Each row of the table is one of 15 crystals of space group P3m1. The columns give the elastic constant C44, formation energy, shear modulus and elastic constant C12 from PET-MAD-S 1.6 calculations. UPET 0.3.1 was used for all of them.

```
crystal      C44 (GPa)  formation energy (eV/atom)  shear modulus (GPa)  C12 (GPa)
Mg2PCl            11.4                     -1.2703                21.25       37.1
Al3AsP2           39.5                     -0.6900                44.79       45.6
Zn3Cd3Te5Se       14.5                     -0.5832                17.58       30.9
AlGaIn2N4         62.7                     -0.5395                76.77      113.2
BeCdTeSe          20.2                     -0.4917                24.52       34.6
Cu2BrCl            8.6                     -0.4841                10.85       49.6
NbMo3C2N2        177.9                     -0.4169               166.11      155.8
In4AsP3           23.8                     -0.3650                28.72       47.8
GaInN2            62.9                     -0.3203                73.84      111.8
TiNbB             41.4                     -0.3200                60.48       87.6
AlGa2InSb4        21.1                     -0.2172                26.22       31.4
Ge7Pb             26.2                      0.1129                30.13       35.1
GeSn2Pb           16.2                      0.1247                19.42       29.8
B4Sb2AsP          85.1                      0.1299               101.63       69.4
SiSn2Pb           15.6                      0.2215                17.90       34.0
```

The range of the shear modulus runs from 10.85 GPa for Cu2BrCl to 166.11 GPa for NbMo3C2N2. A higher elastic constant C44 usually means a higher shear modulus in this table. The link is a tendency, not an exact one. Compare SiSn2Pb with Mg2PCl. The elastic constant C44 of SiSn2Pb is higher, 15.6 GPa against 11.4 GPa. But the shear modulus of SiSn2Pb is lower, 17.90 GPa against 21.25 GPa. The mean shear modulus is 105.57 GPa for the 3 crystals that contain nitrogen. It is 33.62 GPa for the others.